### Point defects in crystals that contain aluminium and their change in volume per atom and maximum gap near the Fermi level

The table below lists change in volume per atom and maximum gap near the Fermi level for 13 point defects in crystals that contain aluminium, all calculated with r2SCAN in VASP.

| crystal | crystal structure | defect | change in volume (%) | max. gap near the Fermi level (eV) |
|---|---|---|---|---|
| AlGaSbAs | R3m | Ge-doped, cell of 28 atoms | 0.9 | 0.4 |
| AlBN2 | Pm | S-doped, cell of 32 atoms | 5.8 | 1.9 |
| AlGa3P4 | Cm | N-doped, cell of 32 atoms | -3.6 | 1.6 |
| Sc5Al3N8 | P-6m2 | 4.17% C | 0.5 | 0.9 |
| Al2Se3 | R3 | As-doped, cell of 40 atoms | 0.0 | 1.7 |
| AlInAs2 | R3m | Sn-doped, cell of 32 atoms | 2.1 | 0.3 |
| Al2InN3 | Cm | Ge-doped, cell of 36 atoms | 1.1 | 2.2 |
| InAlSb2 | R3m | As-doped, cell of 28 atoms | -1.7 | 0.8 |
| Al3As2P | I-4m2 | Ge-doped, cell of 30 atoms | 0.5 | 1.7 |
| AlP | wurtzite | Se-doped, cell of 36 atoms | 0.5 | 2.3 |
| AlInO3 | R-3 | N-doped, cell of 40 atoms | 0.6 | 1.5 |
| AlAgAs2P2 | C2 | Si-doped, cell of 24 atoms | -0.4 | 1.1 |
| Al2AsP | Pm | 8.33% S | -0.4 | 1.6 |

The change in volume per atom ranges from -3.6 % for N-doped AlGa3P4 to 5.8 % for S-doped AlBN2. No clear relation between maximum gap near the Fermi level and change in volume per atom appears in this table. The 3 crystals that contain nitrogen have a mean change in volume per atom of 2.5 %. The others average -0.1 %.